## On the electron affinity, minimum direct gap and ionisation energy of films that contain aluminium

We calculated the electron affinity, minimum direct gap and ionisation energy of 11 films that contain aluminium with HSE06, running VASP, and the values are set out in the table below. Before these calculations, the structures had been relaxed with a different method, PBEsol.

```json
[
  {"crystal": "AlAgSeS(010)", "crystal structure": "Cc", "film": "4.1 Å", "electron affinity (eV)": 3.226, "minimum direct gap (eV)": 3.82, "ionisation energy (eV)": 6.8},
  {"crystal": "ScAlSi2O7(001)", "crystal structure": "–", "film": "9 Å, Sc at the surface", "electron affinity (eV)": 1.167, "minimum direct gap (eV)": 3.20, "ionisation energy (eV)": 4.4},
  {"crystal": "AlGaPN(11-20)", "crystal structure": "P3m1", "film": "7.0 Å", "electron affinity (eV)": 3.821, "minimum direct gap (eV)": 2.03, "ionisation energy (eV)": 5.8},
  {"crystal": "Al4As3P(10-10)", "crystal structure": "–", "film": "14 Å, P at the surface", "electron affinity (eV)": 3.671, "minimum direct gap (eV)": 2.44, "ionisation energy (eV)": 5.9},
  {"crystal": "AlGaSbP(11-20)", "crystal structure": "P3m1", "film": "4.1 Å", "electron affinity (eV)": 3.623, "minimum direct gap (eV)": 2.38, "ionisation energy (eV)": 5.9},
  {"crystal": "Al2GaSb3(11-20)", "crystal structure": "P3m1", "film": "8.7 Å", "electron affinity (eV)": 3.929, "minimum direct gap (eV)": 1.70, "ionisation energy (eV)": 5.2},
  {"crystal": "AlSb(11-20)", "crystal structure": "–", "film": "11 Å, Sb at the surface", "electron affinity (eV)": 3.725, "minimum direct gap (eV)": 1.94, "ionisation energy (eV)": 5.4},
  {"crystal": "LiAlO2(001)", "crystal structure": "P4_12_12", "film": "11.0 Å", "electron affinity (eV)": 2.012, "minimum direct gap (eV)": 5.50, "ionisation energy (eV)": 7.5},
  {"crystal": "Al2O3(010)", "crystal structure": "Pbcn", "film": "9.6 Å", "electron affinity (eV)": 3.393, "minimum direct gap (eV)": 4.20, "ionisation energy (eV)": 7.6},
  {"crystal": "Al5InAs6(010)", "crystal structure": "Cm", "film": "12.2 Å", "electron affinity (eV)": 4.101, "minimum direct gap (eV)": 2.20, "ionisation energy (eV)": 5.7},
  {"crystal": "YAlN2(11-20)", "crystal structure": "R-3m", "film": "4.8 Å", "electron affinity (eV)": 2.437, "minimum direct gap (eV)": 1.33, "ionisation energy (eV)": 3.7}
]
```

Crystals with a higher ionisation energy tended to have a larger minimum direct gap as well. This did not hold for AlGaPN(11-20) and ScAlSi2O7(001). The ionisation energy of AlGaPN(11-20) was higher (5.8 eV against 4.4 eV), while its minimum direct gap was smaller (2.03 eV against 3.20 eV). The minimum direct gap ranged from 1.33 eV for YAlN2(11-20) to 5.50 eV for LiAlO2(001).